Results for crystals that contain aluminium: density and minimum direct gap

Here we collect density and minimum direct gap of 8 crystals that contain aluminium, each value calculated with PBEsol using Quantum ESPRESSO.

| crystal | density (g/cm³) | minimum direct gap (eV) |
|---|---|---|
| LiAlF4 (P-43m) | 2.6 | 7.3 |
| SrAlSiH (P3m1) | 3.3 | 1.3 |
| LiAlGeO4 (I-4) | 3.3 | 4.3 |
| Al2GaN3 (Imm2) | 4.3 | 3.2 |
| YAl2GaN4 (Cm) | 4.5 | 2.7 |
| SrTiAl2O6 (P4/mmm) | 4.8 | 0.9 |
| YAl2N3 (P-3m1) | 5.0 | 1.3 |
| Al2Os (I4/mmm) | 9.8 | 1.2 |

The density and the minimum direct gap tend to move in opposite directions: a higher density usually comes with a smaller minimum direct gap. Al2GaN3 and SrAlSiH do not fit the tendency. With the higher density (4.3 g/cm³ against 3.3 g/cm³), Al2GaN3 still has the larger minimum direct gap (3.2 eV against 1.3 eV). For the density, Al2Os leads the table with 9.8 g/cm³, and LiAlF4 comes last with 2.6 g/cm³.